Band gap and density for a set of crystals that contain iodine

Here are the band gap and density I calculated for 8 crystals that contain iodine, using rev-vdW-DF2 as implemented in VASP.

| crystal | structure | band gap (eV) | density (g/cm³) |
|---|---|---|---|
| LiGaI4 | P-4m2 | 0.0 | 4.67 |
| PbIF | P4/nmm | 1.7 | 7.36 |
| WBiI | P-6m2 | 0.0 | 11.29 |
| ZnI2 | CdI2 type | 1.8 | 5.52 |
| PdIBr | R3m | 0.0 | 6.62 |
| LiFeI4 | C2/m | 0.0 | 5.12 |
| FeNiI4 | C2/m | 0.0 | 5.78 |
| BiI | zinc blende | 0.0 | 5.32 |

WBiI comes out with the highest density in the table (11.29 g/cm³), and LiGaI4 with the lowest density (4.67 g/cm³). The band gap and the density do not seem to be connected in any obvious way here.